The following table gives the calculated band gaps of 6 crystals of space group P6_3/mmc that contain zinc. The calculations were carried out with LDA in SIESTA 5.4.2. The structures used here had previously been relaxed with r2SCAN. The mean atomic mass is included for comparison. It is obtained from the formula rather than from the calculations.

| crystal | band gap (eV) | mean atomic mass (u) |
|---|---|---|
| Hf2ZnC | 0.000 | 108.6 |
| ZnWN2 | 0.275 | 69.3 |
| MgZn2 | 0.000 | 51.7 |
| Zn4AlInO7 | 1.437 | 39.6 |
| Zn4AlGaO7 | 1.315 | 36.2 |
| ScZn4AlO7 | 2.062 | 34.3 |

The mean atomic mass tends to be lower where the band gap is larger. An exception is provided by ZnWN2 and MgZn2. The band gap is larger for ZnWN2, at 0.275 eV compared with 0.000 eV, yet the mean atomic mass of ZnWN2 is higher, at 69.3 u compared with 51.7 u.